### Crystals of space group P4/mmm compared by Poisson's ratio and bulk modulus

None of the numbers in this table were measured. They are the Poisson's ratio and bulk modulus of 9 crystals of space group P4/mmm, computed with PET-OMat-S in UPET 0.3.1. The mean atomic mass in the table is not a result of the calculations. It follows directly from the chemical formula.

| crystal | Poisson's ratio | mean atomic mass (u) | bulk modulus (GPa) |
|---|---|---|---|
| Nb4Co4NiRu | 0.375 | 76.71 | 188.4 |
| Zn2CoAu | 0.362 | 96.67 | 132.2 |
| AlInAs2 | 0.317 | 72.91 | 70.0 |
| In4NiAg | 0.292 | 104.31 | 53.0 |
| SnPbTe2 | 0.283 | 145.28 | 37.9 |
| Sr2VSbO6 | 0.258 | 44.39 | 144.0 |
| TaNbGa6 | 0.243 | 86.52 | 125.5 |
| TiCrN2 | 0.243 | 31.97 | 213.7 |
| K2TiWO6 | 0.218 | 40.59 | 154.1 |

No crystal here exceeds TiCrN2 in bulk modulus, which reaches 213.7 GPa, and none falls below SnPbTe2, at 37.9 GPa. Crystals with a higher mean atomic mass tend to have a lower bulk modulus. One exception is Nb4Co4NiRu. Its mean atomic mass of 76.71 u is higher than the 44.39 u of Sr2VSbO6, but its bulk modulus, at 188.4 GPa, is higher than that of Sr2VSbO6, at 144.0 GPa. The tendency does not hold for Zn2CoAu and AlInAs2 either. Here Zn2CoAu is the crystal with the higher mean atomic mass, 96.67 u as opposed to 72.91 u, while its bulk modulus (132.2 GPa) is higher than that of AlInAs2 (70.0 GPa).

Whether every crystal listed here can actually be made is a question these calculations do not answer, and some of them have so far existed only in theory.